Calculated values, r2SCAN+D3(BJ) in the unnamed plane-wave code: volume per atom and formation energy for 11 crystals of space group P-3m1, one row per crystal. Unlike the other columns, the mean atomic mass is not computed but read off the formula.

```
crystal       volume per atom (Å³)  mean atomic mass (u)  formation energy (eV/atom)
Ba2SrCaNb2O9                15.114                 48.81                     -3.1460
AlGaAg2O4                   11.356                 47.06                     -1.8179
ZrHf4Ti3S16                 21.230                 60.91                     -1.7536
MgMn2O8                     13.413                 23.83                     -1.5115
TaNbS4                      19.194                 67.02                     -1.2833
Mg2Al2Se5                   22.993                 55.27                     -1.2138
Zr2NbC3                     12.272                 51.90                     -0.9751
Zn2Al2Se5                   22.145                 64.40                     -0.8027
NbV2C3                       9.601                 38.47                     -0.5856
Pt2TeS3                     20.868                102.32                     -0.4678
Ga4Te3Se                    28.973                 92.58                     -0.4613
```

- Crystals with a larger volume per atom mostly have a higher mean atomic mass as well, though not in every case.
- One exception is Mg2Al2Se5: its volume per atom is larger than that of TaNbS4 (22.993 Å³ against 19.194 Å³), yet its mean atomic mass is lower (55.27 u against 67.02 u).
- MgMn2O8 and AlGaAg2O4 also go against the trend. MgMn2O8 has the larger volume per atom of the two (13.413 Å³ against 11.356 Å³), but its mean atomic mass is lower than that of AlGaAg2O4 (23.83 u against 47.06 u).
- ZrHf4Ti3S16 and Pt2TeS3 have nearly the same volume per atom (21.230 Å³ and 20.868 Å³), but clearly different mean atomic masses (60.91 u and 102.32 u).